This table covers 11 crystals of space group P-3m1. It gives their volume per atom and density, calculated with r2SCAN+D3(BJ)-ATM. The program was the unnamed code. The mean atomic mass is not a calculated result. It follows from the formula.

| crystal | volume per atom (Å³) | mean atomic mass (u) | density (g/cm³) |
|---|---|---|---|
| ZnH2O2 | 7.967 | 19.88 | 4.1 |
| LiHgB2C2 | 10.410 | 42.20 | 6.7 |
| Ti3Mo3C2N4 | 10.094 | 42.63 | 7.0 |
| Nb4CN3 | 10.983 | 53.21 | 8.0 |
| HfTiS4 | 20.966 | 59.10 | 4.7 |
| HfSn3S8 | 23.203 | 65.92 | 4.7 |
| In2SeS2 | 27.293 | 74.55 | 4.5 |
| Hf3Mo3C2N4 | 11.336 | 75.28 | 11.0 |
| Mo2Se3S | 20.074 | 76.81 | 6.4 |
| Hf3SnSe8 | 25.905 | 107.16 | 6.9 |
| Bi3Te2Se | 33.361 | 160.19 | 8.0 |

The volume per atom ranges from 7.967 Å³ for ZnH2O2 to 33.361 Å³ for Bi3Te2Se. There is a positive tendency. Where the volume per atom is larger, the mean atomic mass is mostly higher too. An exception: HfTiS4 has a larger volume per atom than Hf3Mo3C2N4 (20.966 Å³ against 11.336 Å³). Its mean atomic mass is lower all the same (59.10 u against 75.28 u). Of the crystals listed, 4 contain selenium. Mean volume per atom: 26.658 Å³. Mean for the remainder: 13.566 Å³.